The table below gives effective electron mass and minimum direct gap for 15 crystals that contain selenium. All values were obtained from r2SCAN+rVV10 calculations carried out in VASP 6.6.1. Prior to these calculations, the structures were relaxed with r2SCAN+D3(BJ). Whether each of these crystals can actually be made is not shown by such calculations. Some of them are known only on paper.

| crystal | structure | electron mass (mₑ) | minimum direct gap (eV) |
|---|---|---|---|
| BiSbTe2Se | P2_1/m | 0.1 | 0.342 |
| Bi6Te7Se2 | C2/m | 0.1 | 0.733 |
| In6Te2Se3S | Cm | 0.1 | 0.798 |
| ZrPtSe2S2 | Pm | 0.4 | 0.888 |
| In4Se3S | Cm | 0.1 | 0.896 |
| GaInSe2 | P-3m1 | 0.1 | 0.910 |
| Hf2Se3S | Pm | 0.5 | 1.059 |
| SnSeS | Cm | 0.4 | 1.074 |
| Bi5Sb3Se12 | Pm | 0.4 | 1.156 |
| Ga6Te2Se3S | Cm | 0.2 | 1.174 |
| GaInSeS | R3m | 0.2 | 1.273 |
| AgSbP2Se6 | C2 | 0.6 | 1.365 |
| Sn2SeS3 | P3m1 | 0.4 | 1.441 |
| Pt2Sn2SeS7 | Cm | 0.5 | 1.590 |
| H2SeO4 | P2_12_12_1 | 0.6 | 4.259 |

A larger minimum direct gap is mostly accompanied by a larger effective electron mass in this set, though not in every case. Compared with Hf2Se3S, GaInSeS has a larger minimum direct gap (1.273 eV versus 1.059 eV) but an effective electron mass that is smaller (0.2 mₑ versus 0.5 mₑ), contrary to the general tendency. For ZrPtSe2S2 and In4Se3S, the minimum direct gap is nearly the same, 0.888 eV and 0.896 eV, whereas the effective electron mass differs clearly, 0.4 mₑ compared with 0.1 mₑ.